Crystals of space group R-3m that contain boron: volume per atom and formation energy

Given below are volume per atom and formation energy of 9 crystals of space group R-3m that contain boron, as calculated with LDA using VASP 6.6.1. The mean atomic mass is not a calculated result. It follows from the formula.

```
crystal  volume per atom (Å³)  formation energy (eV/atom)  mean atomic mass (u)
B4C                      7.19                     -0.0311                    11
SiB4                     8.92                      0.2454                    14
ScBN2                    8.07                     -0.6347                    21
GeB4                     9.34                      0.3025                    23
Ti2VB6                   7.97                     -1.0284                    24
TiV2B6                   7.73                     -0.9149                    24
Nb2BC                   11.32                     -0.6109                    52
Mo2BC                   10.47                     -0.0867                    54
Ru2BC                    9.73                      0.4739                    56
```

A higher mean atomic mass mostly goes with a larger volume per atom here. The trend is not followed by TiV2B6 and SiB4. The mean atomic mass of TiV2B6 is higher (24 u, against 14 u for SiB4), while the volume per atom of TiV2B6, at 7.73 Å³, is smaller than the 8.92 Å³ of SiB4. The volume per atom ranges from 7.19 Å³ for B4C to 11.32 Å³ for Nb2BC. Averaged over the 4 crystals that contain carbon, the volume per atom is 9.68 Å³. Over the remaining crystals it is 8.41 Å³.